This table collects calculated band gap, lattice parameter a and density for 6 crystals of space group I-42d, obtained with MS-PBEl as implemented in VASP 6.6.1. Mean atomic masses were obtained from the formulas, not from the calculations.

```json
[
  {"crystal": "HfGe2N4", "mean atomic mass (u)": 54.3, "band gap (eV)": 2.722, "a (Å)": 7.277, "density (g/cm³)": 7.7},
  {"crystal": "Hf2GeN4", "mean atomic mass (u)": 69.4, "band gap (eV)": 1.939, "a (Å)": 7.332, "density (g/cm³)": 9.0},
  {"crystal": "GaCuS2", "mean atomic mass (u)": 49.3, "band gap (eV)": 1.012, "a (Å)": 5.359, "density (g/cm³)": 4.3},
  {"crystal": "GaAgSe2", "mean atomic mass (u)": 83.9, "band gap (eV)": 0.506, "a (Å)": 6.017, "density (g/cm³)": 5.5},
  {"crystal": "GaCuSe2", "mean atomic mass (u)": 72.8, "band gap (eV)": 0.272, "a (Å)": 5.633, "density (g/cm³)": 5.5},
  {"crystal": "GaAuSe2", "mean atomic mass (u)": 106.2, "band gap (eV)": 0.000, "a (Å)": 5.893, "density (g/cm³)": 7.1}
]
```

At 7.332 Å, the lattice parameter a of Hf2GeN4 is the largest in the table, while GaCuS2 has the smallest, 5.359 Å. There is a tendency for the lattice parameter a to be larger where the density is higher. For GaAuSe2 and GaAgSe2, the tendency is reversed. Although GaAuSe2 has the higher density (7.1 g/cm³ against 5.5 g/cm³), its lattice parameter a of 5.893 Å is smaller than that of GaAgSe2, 6.017 Å. A mean lattice parameter a of 5.848 Å holds for the 3 crystals that contain selenium, against 6.656 Å for all others. Replacing one element by the next heavier member of its group does not move the lattice parameter a consistently one way: GaCuSe2 5.633 Å, GaAgSe2 6.017 Å, GaAuSe2 5.893 Å.